## Computed formation energy and mean nearest-neighbour distance for crystals of space group Cm

Listed below are the formation energy and mean nearest-neighbour distance of 12 crystals of space group Cm, as calculated with r2SCAN+rVV10 in the unnamed plane-wave code.

| crystal | formation energy (eV/atom) | mean nearest-neighbour distance (Å) |
|---|---|---|
| Ge2Bi2Te4Se | -0.1281 | 2.806 |
| NbMoTe4 | -0.4134 | 2.738 |
| W2Te3Se | -0.1999 | 2.628 |
| W4Te5Se3 | -0.2637 | 2.611 |
| Mo2Te3S | -0.4673 | 2.563 |
| NbMoSe4 | -0.8644 | 2.548 |
| W4Te5S3 | -0.3902 | 2.535 |
| Al4CoPd4 | -0.6388 | 2.502 |
| V2W2Te3S5 | -0.7036 | 2.445 |
| Hf6CoNi3Si6 | -0.8996 | 2.433 |
| Hf6Co3NiSi6 | -0.8563 | 2.428 |
| NbMoS4 | -1.1714 | 2.422 |

In most cases, the formation energy is higher where the mean nearest-neighbour distance is larger. An exception to this tendency is provided by NbMoTe4 and W4Te5Se3: NbMoTe4 has the larger mean nearest-neighbour distance of the two (2.738 Å against 2.611 Å), yet its formation energy (-0.4134 eV/atom) is lower than that of W4Te5Se3 (-0.2637 eV/atom). The 7 crystals that contain tellurium have a mean formation energy of -0.3666 eV/atom, compared with -0.8861 eV/atom for the remaining crystals.